Results for crystals that contain gallium: band gaps

The band gaps of 6 crystals that contain gallium are listed below. They were computed with CP2K 2026.2, using PBEsol. These calculations start from structures relaxed with PBE. The mean atomic mass follows directly from the formula. No calculation is needed for it.

| crystal | band gap (eV) | mean atomic mass (u) |
|---|---|---|
| Ga2InSb3 (Imm2) | 0.000 | 103.3 |
| LaMgGa (P-62m) | 0.000 | 77.6 |
| GaIn2S3 (Immm) | 0.000 | 65.9 |
| GaIn2BP4 (Pm) | 0.152 | 54.3 |
| GaP (wurtzite) | 1.157 | 50.3 |
| AlGaBN3 (P3m1) | 3.092 | 24.9 |

In most cases, a larger band gap goes with a lower mean atomic mass. The 3 crystals that contain indium have a mean band gap of 0.051 eV. For the others, the mean is 1.416 eV.